The table below lists the c-axis Drude plasma energy, Young's modulus and elastic constant C12 of 15 crystals of space group I-4m2, calculated at the PBEsol level with the unnamed code.

```
crystal    c-axis Drude plasma energy (eV)  Young's modulus (GPa)  C12 (GPa)
HfNiRuSi2                             5.77                 249.89     155.85
HfPtRuSi2                             6.06                 248.49     164.30
TiWC                                  2.90                 281.00     134.31
TaAl2Ru                               6.02                 173.08     158.76
HfPdRuSi2                             6.09                 231.92     158.12
AlCuPt2                               7.26                 125.54     207.40
NbAl2Ru                               5.58                 150.90     154.05
TiAgRu2                               3.11                 241.94     211.61
CoNiCuMo                              2.03                 242.95     235.10
TiGa2Ag                               5.70                 121.11     106.87
Ta2Mo2CN                              4.38                 400.21     120.33
Ti2Mo2CN                              3.19                 250.74     143.71
PdSiGe                                7.16                  30.21     126.82
PdPtGe                                8.72                 124.27     178.12
TiMoN                                 2.96                 310.98     144.73
```

In general, a higher c-axis Drude plasma energy goes along with a lower Young's modulus in this set. Not all pairs follow the trend. For Ta2Mo2CN, the c-axis Drude plasma energy is higher than for CoNiCuMo (4.38 eV against 2.03 eV), while the Young's modulus of Ta2Mo2CN (400.21 GPa) is higher than that of CoNiCuMo (242.95 GPa). An additional exception appears for HfPtRuSi2 and NbAl2Ru, where the higher c-axis Drude plasma energy belongs to HfPtRuSi2 (6.06 eV, as opposed to 5.58 eV) even though the Young's modulus of HfPtRuSi2 is higher (248.49 GPa compared with 150.90 GPa). The series HfNiRuSi2 5.77 eV, HfPdRuSi2 6.09 eV, HfPtRuSi2 6.06 eV shows a c-axis Drude plasma energy that rises at some steps down the group and falls at others. For the 3 crystals that contain platinum, the mean c-axis Drude plasma energy amounts to 7.35 eV, whereas the other crystals have a mean of 4.57 eV.